**Maximum shift of a host atom and outward shift of the neighbours of point defects in crystals that contain tungsten**

This table covers 21 point defects in crystals that contain tungsten. For each one it gives the maximum shift of a host atom and outward shift of the neighbours. We calculated these with PET-OMat-S, using UPET 0.3.1.

| crystal | crystal structure | defect | max. shift of a host atom (Å) | mean outward shift of neighbours (Å) |
|---|---|---|---|---|
| W2MoSi6 | C222 | W vacancy, cell of 35 atoms | 0.13 | -0.08 |
| UWB4 | Cmmm | U-on-W antisite, cell of 24 atoms | 0.20 | 0.10 |
| Ba2ZnWO6 | Fm-3m | Zn vacancy, cell of 39 atoms | 0.08 | 0.05 |
| WO3 | ReO3 type | W vacancy, cell of 31 atoms | 0.02 | 0.02 |
| ZrHfW4 | F-43m | Hf vacancy, cell of 23 atoms | 0.03 | 0.00 |
| WMo2Se6 | – | Mo-on-Se antisite (next to 2 Mo and 1 W), sheet, cell of 27 atoms | 0.07 | 0.01 |
| W3MoO12 | P4 | O vacancy (site 3 of 6), cell of 31 atoms | 0.36 | 0.36 |
| HfWO5 | Pmc2_1 | W-on-Hf antisite, cell of 28 atoms | 0.14 | -0.08 |
| W3Mo | P2/m | Mo vacancy, cell of 31 atoms | 0.03 | -0.02 |
| WS2 | – | W vacancy, sheet, cell of 35 atoms | 0.08 | 0.03 |
| W2MoSi4Ge2 | Cm | W vacancy (next to 5 Ge and 5 Si), cell of 26 atoms | 0.13 | -0.04 |
| WMo7 | Im-3m | Mo-on-W antisite, cell of 32 atoms | 0.00 | 0.00 |
| ZrW2 | I4_1/amd | W-on-Zr antisite, −2.4% biaxial strain in the (001) plane, cell of 24 atoms | 0.03 | -0.02 |
| WMoSi2 | P-6m2 | Mo-on-W antisite, cell of 36 atoms | 0.01 | -0.01 |
| TaWN2 | Pmm2 | W vacancy, cell of 31 atoms | 0.10 | 0.08 |
| TiWC2 | P-6m2 | Ti-on-W antisite, cell of 32 atoms | 0.04 | 0.02 |
| TaW2N3 | R32 | N vacancy, cell of 23 atoms | 0.07 | -0.03 |
| Zr4WC5 | R-3m | Zr vacancy (site 2 of 2), cell of 29 atoms | 0.13 | 0.12 |
| NbAl6W | Cmmm | Al-on-Nb antisite, cell of 32 atoms | 0.06 | 0.00 |
| W3Mo2 | I4/mmm | W vacancy (next to 4 Mo and 4 W), cell of 24 atoms | 0.03 | -0.03 |
| WMoN2 | P3m1 | Mo-on-W antisite, cell of 36 atoms | 0.03 | 0.01 |

We see no clear link between the maximum shift of a host atom and the outward shift of the neighbours here. The O vacancy in W3MoO12 has the largest maximum shift of a host atom in the table, at 0.36 Å. The Mo-on-W antisite in WMo7 has the smallest maximum shift of a host atom, at 0.00 Å. Taking only the 4 crystals that contain oxygen, the mean maximum shift of a host atom is 0.15 Å. Taking all the others, it is 0.07 Å.